**Crystals that contain tellurium and their minimum direct gaps**

The calculations cover 8 crystals that contain tellurium. They were run with rSCAN in GPAW. The table collects the resulting minimum direct gaps. The geometries come from an earlier relaxation with r2SCAN+D3(BJ). Unlike the other columns, the mean atomic mass is not computed. It is taken from the formula.

```
crystal            mean atomic mass (u)  minimum direct gap (eV)
Al8Te3Se3S2 (Pm)                  56.23                      1.3
MoTeS (R3m)                       85.20                      1.5
Ga2TeSe (P6_3mc)                  86.50                      0.9
Te2C (Pa-3)                       89.07                      1.5
GaTe (P6_3/mmc)                   98.66                      1.1
SbAs3Te4Se2 (Pm)                 101.49                      0.5
WMoTe2Se2 (P-6m2)                115.49                      0.4
Bi3SbTe4Se2 (Pm)                 141.70                      0.4
```

For MoTeS and Ga2TeSe, the mean atomic mass nearly matches, at 85.20 u and 86.50 u. The minimum direct gap clearly does not, at 1.5 eV and 0.9 eV. The mean atomic mass and the minimum direct gap tend to move in opposite directions. A higher mean atomic mass mostly comes with a smaller minimum direct gap. An exception appears with Te2C and Al8Te3Se3S2. Of the two, Te2C has the higher mean atomic mass: 89.07 u versus 56.23 u. Its minimum direct gap, however, is larger: 1.5 eV versus 1.3 eV. The mean minimum direct gap is 0.7 eV for the 5 crystals that contain selenium. It is 1.4 eV for the others.